The table below gives the minimum direct gap, density and mean nearest-neighbour distance for 14 crystals of space group Cm, all of them calculated with vdW-DF-cx in SIESTA 5.4.2.

```json
[
  {"crystal": "Sc2SiGeO7", "minimum direct gap (eV)": 4.65, "density (g/cm³)": 3.81, "mean nearest-neighbour distance (Å)": 1.77},
  {"crystal": "Sc2HfGeO7", "minimum direct gap (eV)": 4.49, "density (g/cm³)": 5.07, "mean nearest-neighbour distance (Å)": 1.89},
  {"crystal": "Sc2AlGaO6", "minimum direct gap (eV)": 3.82, "density (g/cm³)": 4.24, "mean nearest-neighbour distance (Å)": 1.91},
  {"crystal": "AlB2N3", "minimum direct gap (eV)": 2.22, "density (g/cm³)": 2.68, "mean nearest-neighbour distance (Å)": 1.56},
  {"crystal": "MgCdS2", "minimum direct gap (eV)": 2.13, "density (g/cm³)": 3.44, "mean nearest-neighbour distance (Å)": 2.49},
  {"crystal": "GeSnO2", "minimum direct gap (eV)": 1.78, "density (g/cm³)": 5.78, "mean nearest-neighbour distance (Å)": 2.04},
  {"crystal": "AlGaIn2O6", "minimum direct gap (eV)": 1.78, "density (g/cm³)": 5.95, "mean nearest-neighbour distance (Å)": 1.94},
  {"crystal": "Zn2SeS", "minimum direct gap (eV)": 1.75, "density (g/cm³)": 4.78, "mean nearest-neighbour distance (Å)": 2.36},
  {"crystal": "Mo2SeS3", "minimum direct gap (eV)": 1.46, "density (g/cm³)": 5.57, "mean nearest-neighbour distance (Å)": 2.43},
  {"crystal": "CaSn3O4", "minimum direct gap (eV)": 1.13, "density (g/cm³)": 5.69, "mean nearest-neighbour distance (Å)": 2.21},
  {"crystal": "AlIn3P4", "minimum direct gap (eV)": 1.06, "density (g/cm³)": 4.16, "mean nearest-neighbour distance (Å)": 2.47},
  {"crystal": "SrSn3O4", "minimum direct gap (eV)": 1.01, "density (g/cm³)": 6.05, "mean nearest-neighbour distance (Å)": 2.22},
  {"crystal": "BaSn3O4", "minimum direct gap (eV)": 0.83, "density (g/cm³)": 6.45, "mean nearest-neighbour distance (Å)": 2.22},
  {"crystal": "CdHgS2", "minimum direct gap (eV)": 0.35, "density (g/cm³)": 6.10, "mean nearest-neighbour distance (Å)": 2.55}
]
```

I observe a general tendency for the density to be lower in crystals whose minimum direct gap is larger, with some exceptions. I find a departure from this tendency in GeSnO2 and AlIn3P4. The minimum direct gap is 1.78 eV for GeSnO2 and 1.06 eV for AlIn3P4, so it is larger for GeSnO2, yet the density of GeSnO2, 5.78 g/cm³, is higher than the 4.16 g/cm³ of AlIn3P4. The comparison of Sc2HfGeO7 with MgCdS2 runs against the tendency too: the minimum direct gap is larger for Sc2HfGeO7 (4.49 eV) than for MgCdS2 (2.13 eV), but the density of Sc2HfGeO7 (5.07 g/cm³) is higher than the 3.44 g/cm³ I calculate for MgCdS2. The mean density is 5.99 g/cm³ among the 4 crystals that contain tin and 4.58 g/cm³ among those that do not. In the series CaSn3O4 5.69 g/cm³, SrSn3O4 6.05 g/cm³, BaSn3O4 6.45 g/cm³, where only one element changes down a group, the density rises at every step. In this set, the density is highest for BaSn3O4 and lowest for AlB2N3, at 6.45 g/cm³ and 2.68 g/cm³ respectively.